### Results for crystals of space group P2_1 that contain ruthenium, lattice parameter b and lattice parameter c

The table below lists lattice parameter b and lattice parameter c for 15 crystals of space group P2_1 that contain ruthenium, all calculated with PET-OMat-S in UPET 0.3.1. Calculations like these do not show whether all of these crystals can actually be made, and some exist only on paper.

| crystal | b (Å) | c (Å) |
|---|---|---|
| CoRuSiGe | 4.7172 | 4.699 |
| CoRuSi2 | 4.5917 | 4.602 |
| GaRu2Bi | 5.1928 | 5.121 |
| NiRuGe2 | 4.7956 | 4.803 |
| IrRuSiGe | 4.9041 | 4.909 |
| PdRuGe2 | 4.9168 | 4.937 |
| Ru2SiGe | 4.8116 | 4.830 |
| PdRuSi2 | 4.7463 | 4.756 |
| RuMoGe2 | 4.8811 | 5.004 |
| GaRu2P | 4.8145 | 4.864 |
| NiRuSi2 | 4.6353 | 4.602 |
| Ru2TeSe3 | 6.1240 | 6.124 |
| Ru2Sb2TeS | 6.4038 | 6.535 |
| Al2CoRu | 4.7431 | 4.715 |
| PdRuSiGe | 4.7859 | 4.886 |

Ru2Sb2TeS has the largest lattice parameter b here (6.4038 Å), and CoRuSi2 the smallest (4.5917 Å). By and large, the lattice parameter b is larger for crystals whose lattice parameter c is larger. An exception shows up with PdRuSiGe, whose lattice parameter c of 4.886 Å is larger than that of Ru2SiGe (4.830 Å). Its lattice parameter b, 4.7859 Å, is nonetheless smaller than the 4.8116 Å of Ru2SiGe.